### Maximum atomic spin moment and formation energy of crystals of space group P3m1

The table lists the maximum atomic spin moment and formation energy of 6 crystals of space group P3m1, calculated with PBE+D3(BJ) in VASP. Mean atomic mass: taken from the formula, not from the calculations.

| crystal | mean atomic mass (u) | max. spin moment of an atom (μB) | formation energy (eV/atom) |
|---|---|---|---|
| HfVSe3S | 83 | 1.174 | -1.05 |
| ZrVSe2S2 | 61 | 1.156 | -1.10 |
| VMoTeSe3 | 85 | 0.847 | -0.57 |
| VMoTeS3 | 62 | 0.622 | -0.78 |
| NbReW2Se8 | 107 | 0.461 | -0.51 |
| TaReSe3S | 106 | 0.236 | -0.53 |

- Range of the formation energy: from -1.10 eV/atom for ZrVSe2S2 to -0.51 eV/atom for NbReW2Se8.
- In most cases, the crystal with the higher formation energy also has the higher mean atomic mass.
- VMoTeS3 and HfVSe3S go against this. VMoTeS3 has the higher formation energy (-0.78 eV/atom against -1.05 eV/atom), yet its mean atomic mass is lower: 62 u against 83 u.